Calculated values: minimum direct gap and density of crystals that contain chlorine

The table below lists minimum direct gap and density for 12 crystals that contain chlorine, calculated with PBE in VASP. Unlike the other columns, mean atomic mass follows from the formula and was not calculated.

<table>
<tr><th>crystal</th><th>structure</th><th>minimum direct gap (eV)</th><th>density (g/cm³)</th><th>mean atomic mass (u)</th></tr>
<tr><td>BaHfNCl</td><td>R3m</td><td>0.178</td><td>7.39</td><td>91</td></tr>
<tr><td>Cs2SnI5Cl</td><td>I4mm</td><td>0.435</td><td>4.15</td><td>117</td></tr>
<tr><td>K2Cd2I3Cl3</td><td>P-4m2</td><td>1.149</td><td>3.39</td><td>79</td></tr>
<tr><td>Cs2SnPbICl5</td><td>Pmmm</td><td>1.229</td><td>3.76</td><td>90</td></tr>
<tr><td>Ca3PCl3</td><td>Pm-3m</td><td>1.846</td><td>2.29</td><td>37</td></tr>
<tr><td>LaCuPCl</td><td>R3m</td><td>1.988</td><td>3.46</td><td>67</td></tr>
<tr><td>CsGeCl3</td><td>R3m</td><td>2.081</td><td>3.08</td><td>62</td></tr>
<tr><td>BaMgCl2F2</td><td>R-3m</td><td>2.621</td><td>3.25</td><td>45</td></tr>
<tr><td>Sr2SeCl2</td><td>Ibam</td><td>2.839</td><td>2.97</td><td>65</td></tr>
<tr><td>Sr2SiN2Cl2</td><td>C2/m</td><td>3.078</td><td>3.08</td><td>43</td></tr>
<tr><td>BaCaCl2F2</td><td>R-3m</td><td>3.225</td><td>3.18</td><td>48</td></tr>
<tr><td>NaLiCl2</td><td>R-3m</td><td>5.449</td><td>2.10</td><td>25</td></tr>
</table>

The highest density in the table belongs to BaHfNCl (7.39 g/cm³), the lowest to NaLiCl2 (2.10 g/cm³). In most cases, the crystal with the higher density also has the higher mean atomic mass. BaMgCl2F2 and Sr2SeCl2 do not fit the tendency. The density of BaMgCl2F2 is higher (3.25 g/cm³ against 2.97 g/cm³), while its mean atomic mass is lower (45 u against 65 u). Why is Sr2SeCl2 less dense than BaMgCl2F2 with heavier atoms? The volume per atom is 36.387 Å³ for Sr2SeCl2 and 23.026 Å³ for BaMgCl2F2, and density is mean atomic mass over that volume. The volume term wins. For the 3 entries that contain barium, the average density comes to 4.61 g/cm³, and for the remainder to 3.14 g/cm³. PBE usually gives volumes slightly larger than measured, and so densities slightly too low. Whether every crystal listed can be made is not something these calculations tell you. Some are known only as calculated structures.